This table holds the Fermi velocity and density of states near the Fermi level that I calculated for 12 crystals of space group R3m. The calculations were done with LDA (VWN) in FLEUR. The geometries had been relaxed with PBE before I ran these calculations. I derived the mean atomic mass from each formula. It is not a calculated result.

| crystal | mean Fermi velocity (×10⁵ m/s) | mean atomic mass (u) | DOS within 0.2 eV of the Fermi level (states/eV per atom) |
|---|---|---|---|
| Fe2CoNi | 2.11 | 57 | 1.35 |
| Fe2CoPt | 2.71 | 91 | 1.04 |
| TaVSiC | 3.48 | 68 | 0.90 |
| ZrTaSiC | 4.02 | 78 | 0.65 |
| AlAuN2 | 2.82 | 63 | 0.61 |
| TiTaSiC | 4.32 | 67 | 0.59 |
| NbSiC2 | 3.34 | 36 | 0.47 |
| NbMoCN | 5.20 | 54 | 0.39 |
| NbWCN | 6.04 | 76 | 0.37 |
| TiNbCN | 6.17 | 42 | 0.36 |
| HfWCN | 6.28 | 97 | 0.32 |
| InBSb2 | 4.62 | 92 | 0.21 |

The highest density of states near the Fermi level in the table belongs to Fe2CoNi (1.35 states/eV per atom), the lowest to InBSb2 (0.21 states/eV per atom). The Fermi velocity and the density of states near the Fermi level tend to move in opposite directions: a higher Fermi velocity usually comes with a lower density of states near the Fermi level. This does not hold for TaVSiC and AlAuN2. Although TaVSiC has the higher Fermi velocity (3.48 ×10⁵ m/s against 2.82 ×10⁵ m/s), its density of states near the Fermi level of 0.90 states/eV per atom is higher than that of AlAuN2, 0.61 states/eV per atom. Comparing ZrTaSiC with NbSiC2 gives another exception. ZrTaSiC has the higher Fermi velocity, 4.02 ×10⁵ m/s compared with 3.34 ×10⁵ m/s. Its density of states near the Fermi level, however, is higher, with 0.65 states/eV per atom for ZrTaSiC and 0.47 states/eV per atom for NbSiC2. For the 5 crystals that contain nitrogen, the density of states near the Fermi level averages 0.41 states/eV per atom. For all other crystals in the table it averages 0.74 states/eV per atom. Some of these crystals exist only on paper, and calculations like these do not show whether they can all be made.